The following 12 crystals of space group R-3m are shown with density and mean nearest-neighbour distance. The calculations used MACE-MPA-0 and were run in MACE. The mean atomic mass is not a calculated result. It follows from the formula.

<table>
<tr><th>crystal</th><th>density (g/cm³)</th><th>mean atomic mass (u)</th><th>mean nearest-neighbour distance (Å)</th></tr>
<tr><td>La2AlAgAu4</td><td>10.89</td><td>150.07</td><td>2.89</td></tr>
<tr><td>Rh3Pb2Se2</td><td>10.13</td><td>125.87</td><td>2.59</td></tr>
<tr><td>NdY</td><td>5.73</td><td>116.57</td><td>3.62</td></tr>
<tr><td>GdGa</td><td>7.39</td><td>113.49</td><td>3.04</td></tr>
<tr><td>Ni4Pt</td><td>11.72</td><td>85.97</td><td>2.50</td></tr>
<tr><td>CsLaS2</td><td>4.21</td><td>83.98</td><td>3.09</td></tr>
<tr><td>LiGdSe2</td><td>5.61</td><td>80.53</td><td>2.87</td></tr>
<tr><td>TiTa2Nb2C5</td><td>9.83</td><td>65.56</td><td>2.22</td></tr>
<tr><td>BaSrO2</td><td>5.44</td><td>64.24</td><td>2.67</td></tr>
<tr><td>TiZn</td><td>5.83</td><td>56.62</td><td>2.81</td></tr>
<tr><td>K2BrCl</td><td>2.29</td><td>48.39</td><td>3.25</td></tr>
<tr><td>GaHO2</td><td>5.32</td><td>25.68</td><td>2.00</td></tr>
</table>

Crystals with a higher density mostly have a higher mean atomic mass too. One exception is TiZn against CsLaS2. TiZn has the higher density (5.83 g/cm³ against 4.21 g/cm³), but its mean atomic mass is lower: 56.62 u against 83.98 u. The lower density of CsLaS2 comes from the room its atoms take. Its volume per atom is 33.2 Å³, against 16.1 Å³ for TiZn. This outweighs the heavier atoms of CsLaS2. Density is mean atomic mass divided by volume per atom. TiTa2Nb2C5 against NdY is a further exception. For TiTa2Nb2C5 the density is 9.83 g/cm³, for NdY it is 5.73 g/cm³, so TiTa2Nb2C5 has the higher density. The mean atomic mass of TiTa2Nb2C5 is 65.56 u, which is lower than 116.57 u. NdY is less dense than TiTa2Nb2C5, although its atoms are heavier. The reason is the room they take. The volume per atom is 33.8 Å³ for NdY, against 11.1 Å³ for TiTa2Nb2C5. Density is mean atomic mass over volume per atom. NdY and TiZn have nearly the same density, 5.73 g/cm³ and 5.83 g/cm³. Their mean atomic mass differs clearly, 116.57 u against 56.62 u.